We have now calculated the mean nearest-neighbour distance and band gap for 10 crystals of space group R-3m that contain oxygen, using LDA in CP2K, and the results are collected in the table. Unlike the other columns, the mean atomic mass comes straight from the formula rather than from the calculations. As usual for LDA, the band gaps here are likely smaller than what is measured.

```
crystal     mean nearest-neighbour distance (Å)  mean atomic mass (u)  band gap (eV)
MgTi4O8                                   1.979                    26           0.00
ZnCd4O5                                   2.275                    60           0.00
IN2O                                      1.992                    43           0.00
NaTlO2                                    2.324                    65           0.65
RbTlO2                                    2.440                    80           0.91
KTlO2                                     2.400                    69           0.99
MgHgO2                                    2.000                    64           1.83
CuScO2                                    1.878                    35           2.16
RbLaO2                                    2.562                    64           3.11
Rb2CdSe2O6                                1.980                    49           3.78
```

The series NaTlO2 0.65 eV, KTlO2 0.99 eV, RbTlO2 0.91 eV changes one element down a group, but the band gap goes up at some steps and down at others. Put side by side, the mean atomic mass and band gap values show no clear pattern. Splitting the table, we find a mean band gap of 2.60 eV for the 3 crystals that contain rubidium and 0.80 eV for the others.